Listed below are 7 crystals of three elements together with their densities of states near the Fermi level, as calculated with PBE in GPAW with local orbitals. These calculations start from structures previously relaxed with PBEsol. Unlike the other columns, the mean atomic mass is not calculated but read off from the formula.

| crystal | structure | mean atomic mass (u) | DOS within 0.2 eV of the Fermi level (states/eV per atom) |
|---|---|---|---|
| Zr4Ge3Sn | P3m1 | 87.7 | 0.638 |
| VSiC2 | P6_3mc | 25.8 | 0.511 |
| CdSnSb2 | R3m | 118.7 | 0.212 |
| GaCuSe2 | I4_1/amd | 72.8 | 0.393 |
| NbSiC2 | P6_3mc | 36.3 | 0.435 |
| Cd2TeSe | R-3m | 107.8 | 0.282 |
| In2SbP | P3m1 | 95.6 | 0.051 |

On the whole, the density of states near the Fermi level is lower in crystals whose mean atomic mass is higher, although not in every case. Compare Zr4Ge3Sn with NbSiC2. Although Zr4Ge3Sn has the higher mean atomic mass (87.7 u versus 36.3 u), its density of states near the Fermi level of 0.638 states/eV per atom is higher than that of NbSiC2, which is 0.435 states/eV per atom. The density of states near the Fermi level is highest for Zr4Ge3Sn (0.638 states/eV per atom) and lowest for In2SbP (0.051 states/eV per atom).